## Computed density, density of states near the Fermi level, lattice parameter c and formation energy for crystals of the WC type

Here we report calculated density, density of states near the Fermi level, lattice parameter c and formation energy for 15 crystals of the WC type. All values come from r2SCAN calculations run in VASP 6.6.1.

| crystal | density (g/cm³) | DOS within 0.2 eV of the Fermi level (states/eV per atom) | c (Å) | formation energy (eV/atom) |
|---|---|---|---|---|
| GeC | 6.3 | 0.356 | 2.758 | 1.65 |
| BP | 3.3 | 0.278 | 2.621 | 0.98 |
| NiAg | 9.9 | 0.990 | 4.392 | 0.35 |
| MoSb | 9.1 | 0.430 | 3.571 | 0.24 |
| InP | 5.6 | 0.440 | 3.404 | 0.12 |
| CuIr | 16.0 | 1.133 | 4.296 | 0.12 |
| NiPd | 10.5 | 1.362 | 4.150 | 0.10 |
| AuPt | 19.8 | 0.461 | 4.853 | 0.05 |
| AlCu | 5.7 | 0.209 | 4.039 | -0.14 |
| IrMo | 16.2 | 0.747 | 4.459 | -0.20 |
| MoC | 8.6 | 0.197 | 2.821 | -0.21 |
| TaS | 11.5 | 0.576 | 3.322 | -0.79 |
| VS | 5.2 | 0.731 | 3.074 | -1.01 |
| ZrTe | 7.5 | 0.142 | 3.868 | -1.04 |
| NbS | 6.7 | 0.599 | 3.312 | -1.08 |

As a rule, though not a strict one, the density increases along with the lattice parameter c. Compare InP and MoC. InP has the larger lattice parameter c, 3.404 Å against 2.821 Å, yet the density of InP, at 5.6 g/cm³, is lower than the 8.6 g/cm³ of MoC. At the top end of the density values sits AuPt with 19.8 g/cm³. At the bottom end is BP with 3.3 g/cm³.